The following table gives calculated Fermi velocities for 9 crystals of three elements. The calculations used LDA and were carried out with GPAW. The crystal structures were relaxed beforehand with rev-vdW-DF2. The mean atomic mass is not a calculated result. It follows directly from the chemical formula.

```
crystal  structure  mean Fermi velocity (×10⁵ m/s)  mean atomic mass (u)
GaAuO2         R3m                             1.3                    75
Cr2PI         P3m1                             1.3                    65
Mn2PBr         R3m                             1.7                    55
CsGaO2      P4/mmm                             3.1                    59
ScBN2         Cmm2                             3.2                    21
TiTeSe        P3m1                             3.5                    85
SiPI          P3m1                             3.5                    62
CdSnTe2       P4mm                             4.6                   122
B2SbN        P-3m1                             9.4                    39
```

These data do not suggest a clear dependence of the Fermi velocity on the mean atomic mass.